## Calculated maximum zone-centre phonon frequency without LO shift, minimum optical phonon frequency, mean nearest-neighbour distance and formation energy for crystals that contain indium

Below are 15 crystals that contain indium. We calculated their maximum zone-centre phonon frequency without LO shift, minimum optical phonon frequency, mean nearest-neighbour distance and formation energy with PBEsol, using VASP 6.6.1.

| crystal | max. phonon at Γ, no LO shift (cm⁻¹) | min. optical phonon at Γ (cm⁻¹) | mean nearest-neighbour distance (Å) | formation energy (eV/atom) |
|---|---|---|---|---|
| AlInO3 (R-3c) | 702.82 | -139.0 | 1.94 | -2.3281 |
| Sc2Al2InN5 (Immm) | 718.04 | -120.2 | 2.12 | -1.2033 |
| GaInAu2S4 (I-42m) | 325.74 | -36.1 | 2.37 | -0.3157 |
| La2InFeO6 (R-3) | 636.54 | -25.2 | 2.09 | -2.4890 |
| In2Ag3Sn (P4/mmm) | 125.99 | 22.5 | 3.02 | 0.0176 |
| InAlSb2 (Pmn2_1) | 304.44 | 28.2 | 2.70 | -0.0744 |
| InAuSn2 (P4mm) | 115.88 | 33.7 | 3.04 | -0.0671 |
| Al3In (P-6m2) | 295.09 | 39.0 | 2.86 | 0.1176 |
| In4AsP3 (Cm) | 324.14 | 46.8 | 2.55 | -0.1969 |
| InAu2Pd (I-4m2) | 159.62 | 84.5 | 2.88 | -0.2842 |
| YAlInN3 (P3m1) | 627.40 | 105.5 | 2.23 | -0.8794 |
| In2Ag (antifluorite) | 131.89 | 106.4 | 2.84 | -0.0347 |
| InTlPt (half-Heusler) | 124.16 | 109.0 | 2.81 | -0.2427 |
| ScInCu2 (Heusler) | 236.79 | 123.5 | 2.74 | -0.3482 |
| Sc3InN4 (P-6m2) | 594.76 | 128.2 | 2.14 | -1.4233 |

InAuSn2 has the largest mean nearest-neighbour distance in the table, with 3.04 Å. AlInO3 has the smallest mean nearest-neighbour distance, with 1.94 Å. Compare the maximum zone-centre phonon frequency without LO shift and mean nearest-neighbour distance columns. Mostly, where the maximum zone-centre phonon frequency without LO shift is higher, the mean nearest-neighbour distance is smaller. Compare InAu2Pd (maximum zone-centre phonon frequency without LO shift 159.62 cm⁻¹, mean nearest-neighbour distance 2.88 Å) with InTlPt (maximum zone-centre phonon frequency without LO shift 124.16 cm⁻¹, mean nearest-neighbour distance 2.81 Å). InAu2Pd has the higher maximum zone-centre phonon frequency without LO shift, yet the larger mean nearest-neighbour distance. A negative number in this table stands for an imaginary frequency. It means the structure is not stable in this form.